**Calculated density of states at the Fermi level and Fermi velocity for crystals that contain silver**

Here we turn to 6 crystals that contain silver. Their density of states at the Fermi level and Fermi velocity, as calculated with LDA in FLEUR, are listed in the table that follows. Before these calculations were made, the crystal structures had been relaxed with a different method, PBEsol. Only the mean atomic mass stands apart from the calculated values, because it is determined by the formula.

```
crystal             DOS at the Fermi level (states/eV per atom)  mean atomic mass (u)  mean Fermi velocity (×10⁵ m/s)
Ti3Ag (Cu3Au type)                                        2.162                  62.9                           1.579
AgAuHg2 (Pmm2)                                            0.336                 176.5                          11.199
Ag2Au (CdI2 type)                                         0.265                 137.6                          13.041
Cd2AgAu (Pmm2)                                            0.252                 132.4                          13.341
InAgS2 (P3m1)                                             0.217                  71.7                           2.143
AgInTe2 (P3m1)                                            0.178                 119.5                           2.363
```

In the table, Ti3Ag has the highest density of states at the Fermi level and AgInTe2 the lowest, with values of 2.162 states/eV per atom and 0.178 states/eV per atom respectively. Within this set of crystals, the density of states at the Fermi level and the Fermi velocity vary without any clear connection between them.